# The minimum direct gap and formation energy of crystals of space group P2_1/m

This section turns to 11 crystals of space group P2_1/m, whose minimum direct gap and formation energy were computed with PBE as implemented in VASP and are listed in the table that follows.

```
crystal   minimum direct gap (eV)  formation energy (eV/atom)
LaScO3                        4.0                       −3.49
RbPH2O4                       5.1                       −1.85
BSbO3                         4.0                       −1.81
BaTeCNCl                      2.7                       −0.94
Cs6InAs3                      0.6                       −0.39
Al2AsP                        0.4                       −0.28
Mg2Ga2O5                      2.6                       −2.23
LaAsSe3                       0.6                       −1.04
CsPH2O4                       5.2                       −1.86
ScGaInN3                      1.5                       −0.48
RbGeI3                        2.6                       −0.91
```

The highest formation energy in the table is found for Al2AsP, namely −0.28 eV/atom, and the lowest for LaScO3, namely −3.49 eV/atom. On the whole, crystals with a larger minimum direct gap tend to have a lower formation energy, although the tendency is not without exceptions. The comparison between BSbO3 and Mg2Ga2O5 does not fit this picture. The minimum direct gap of BSbO3 is 4.0 eV, larger than the 2.6 eV of Mg2Ga2O5, but the formation energy of BSbO3 is higher, at −1.81 eV/atom compared with −2.23 eV/atom. Averaging the formation energy separately gives −2.25 eV/atom for the 5 crystals that contain oxygen and −0.67 eV/atom for the rest of the table.